Calculations with PBE in VASP gave the band gap, density and mean nearest-neighbour distance of the 9 crystals of space group I-4 in this table. The mean atomic mass is not a calculated result. It follows from the formula. PBE usually gives volumes slightly larger than measured, and so densities slightly too low.

| crystal | band gap (eV) | density (g/cm³) | mean nearest-neighbour distance (Å) | mean atomic mass (u) |
|---|---|---|---|---|
| LaTaSi2O8 | 3.1 | 6.41 | 1.758 | 42.00 |
| TaNbAl2O8 | 3.0 | 6.40 | 1.833 | 37.98 |
| ZnCu2SiSe4 | 0.5 | 5.09 | 2.381 | 67.06 |
| Mg2ZnHgTe4 | 1.1 | 5.08 | 2.745 | 103.12 |
| Ga2CdSe4 | 1.3 | 4.99 | 2.489 | 81.11 |
| AlGaCu2Se4 | 0.4 | 4.98 | 2.439 | 67.46 |
| BaCoSnSe4 | 0.5 | 4.84 | 2.592 | 90.12 |
| LiAlSn2P4 | 1.1 | 3.50 | 2.440 | 49.40 |
| SnO2 | 2.2 | 3.44 | 1.967 | 50.24 |

The mean nearest-neighbour distance ranges from 1.758 Å for LaTaSi2O8 to 2.745 Å for Mg2ZnHgTe4. As a tendency, the mean nearest-neighbour distance is larger where the mean atomic mass is higher. Compare ZnCu2SiSe4 and LiAlSn2P4: ZnCu2SiSe4 has the higher mean atomic mass (67.06 u, 49.40 u), but the smaller mean nearest-neighbour distance (2.381 Å, 2.440 Å).